For 8 crystals of the CsCl type, we calculated densities of states near the Fermi level with AM05, using Elk. The results are given in the following table. Before these calculations, all structures were relaxed with PBEsol. Note on the table: the mean atomic mass follows from the formula and is not an output of the calculations.

| crystal | mean atomic mass (u) | DOS within 0.2 eV of the Fermi level (states/eV per atom) |
|---|---|---|
| RuSi | 65 | 0.142 |
| WSi | 106 | 1.074 |
| BaIn | 126 | 0.838 |
| GaRu | 85 | 0.884 |
| TiRu | 74 | 0.261 |
| HfRu | 140 | 0.225 |
| ZrRu | 96 | 0.304 |
| NbW | 138 | 0.584 |

Comparing the density of states near the Fermi level with the mean atomic mass across the table reveals no consistent pattern. Among these crystals, WSi has the highest density of states near the Fermi level (1.074 states/eV per atom), while RuSi has the lowest (0.142 states/eV per atom).